## Density and band gap of crystals of space group Pmm2 that contain phosphorus

Below are 8 crystals of space group Pmm2 that contain phosphorus. Their density and band gap were calculated with r2SCAN. The program was the unnamed code.

| crystal | density (g/cm³) | band gap (eV) |
|---|---|---|
| Al3GaAsP3 | 3.1 | 1.736 |
| AlGa3As3P | 4.6 | 1.472 |
| AlGaIn2AsP3 | 4.4 | 1.471 |
| SrHgPBr | 5.4 | 0.967 |
| AlGa3Sb3P | 4.9 | 0.444 |
| TaNb3P4 | 7.6 | 0.000 |
| AlInSbP | 4.5 | 0.000 |
| AlGa3Bi3P | 6.5 | 0.000 |

Crystals with a larger band gap mostly have a lower density. Compare SrHgPBr with AlInSbP. SrHgPBr has a band gap of 0.967 eV, AlInSbP one of 0.000 eV. Still, SrHgPBr has a higher density, with 5.4 g/cm³ against 4.5 g/cm³. Averaged over the 3 crystals that contain arsenic, the density is 4.0 g/cm³. Averaged over the others, it is 5.8 g/cm³. No crystal in the table has a density above that of TaNb3P4, which is 7.6 g/cm³. No crystal has one below that of Al3GaAsP3, which is 3.1 g/cm³. The series AlGa3As3P 4.6 g/cm³, AlGa3Sb3P 4.9 g/cm³, AlGa3Bi3P 6.5 g/cm³ replaces one element by the next one down the group. Each step raises the density.